In the following table I have gathered the mean nearest-neighbour distance, interlayer binding energy and layer spacing of 7 sheets that contain tellurium, which were obtained from PBE+D3(BJ) calculations carried out in GPAW.

<table>
<tr><th>crystal</th><th>form</th><th>mean nearest-neighbour distance (Å)</th><th>binding energy of the two layers (J/m²)</th><th>layer spacing (Å)</th></tr>
<tr><td>GaInTeSe</td><td>turned 180°, Se over a hollow</td><td>2.64</td><td>0.309</td><td>8.2280</td></tr>
<tr><td>PtTeSe</td><td>parallel, Te over Se</td><td>2.59</td><td>0.311</td><td>6.3209</td></tr>
<tr><td>ZnSnTe2</td><td>turned 180°, Te over a hollow</td><td>2.71</td><td>0.356</td><td>8.0418</td></tr>
<tr><td>HfTeSe</td><td>parallel, Te over Hf</td><td>2.74</td><td>0.389</td><td>6.5614</td></tr>
<tr><td>InSbTeSe2</td><td>parallel, Te over a deeper Se</td><td>2.84</td><td>0.400</td><td>9.5070</td></tr>
<tr><td>Bi2Te2Se</td><td>turned 180°, Te over Bi</td><td>3.05</td><td>0.407</td><td>10.1223</td></tr>
<tr><td>SnSb2Te2Se2</td><td>turned 180°, Te over Se</td><td>2.92</td><td>0.422</td><td>13.5321</td></tr>
</table>

The two ends of the range of mean nearest-neighbour distance are Bi2Te2Se, with the largest mean nearest-neighbour distance of 3.05 Å, and PtTeSe, with the smallest mean nearest-neighbour distance of 2.59 Å. There is a tendency in the table for a larger mean nearest-neighbour distance to go together with a higher interlayer binding energy, even if not every crystal fits it. Not all crystals fit this pattern, as the case of GaInTeSe and PtTeSe shows: the mean nearest-neighbour distance of GaInTeSe is larger (2.64 Å against 2.59 Å), while its interlayer binding energy is lower (0.309 J/m² against 0.311 J/m²).